Results for films with (100) faces that contain tin: ionisation energy, band gap and electron affinity

Calculations with r2SCAN, performed in the unnamed plane-wave code, provide the ionisation energy, band gap and electron affinity of the 10 films with (100) faces that contain tin tabulated below.

```
crystal,crystal structure,film,ionisation energy (eV),band gap (eV),electron affinity (eV)
SnO2(100),rutile,12.1 Å,8.41,2.13,6.283
Si3Sn(100),C2/m,"13.2 Å, H-capped",4.78,1.09,3.698
Sr2TiSnO6(100),I4/m,8.5 Å,6.45,2.99,3.461
Sr2HfSnO6(100),I4/m,8.7 Å,6.23,3.09,3.133
GeSn4Te5(100),I4,14.7 Å,4.49,0.75,3.742
CdSn2O3(100),C2/m,9.1 Å,4.57,1.74,2.831
Si3SnF(100),–,"13 Å, H-capped, F at the surface",6.77,0.94,5.827
BeAg2SnS4(100),I-4,11.3 Å,5.68,1.72,3.961
SnSiO4(100),P-42_1m,11.3 Å,7.72,2.78,4.939
Mg2SnO4(100),Pbam,13.0 Å,6.77,2.32,4.447
```

The crystals SnO2(100) and CdSn2O3(100) mark the two ends of the range in electron affinity, with 6.283 eV and 2.831 eV, respectively. In general, the electron affinity is larger where the ionisation energy is higher. Against this tendency, Sr2HfSnO6(100) has a higher ionisation energy than GeSn4Te5(100) (6.23 eV and 4.49 eV) but a smaller electron affinity (3.133 eV and 3.742 eV). The comparison between Sr2TiSnO6(100) and BeAg2SnS4(100) yields an additional exception, since Sr2TiSnO6(100) combines the higher ionisation energy (6.45 eV versus 5.68 eV) with an electron affinity that is smaller than that of BeAg2SnS4(100) (3.461 eV versus 3.961 eV).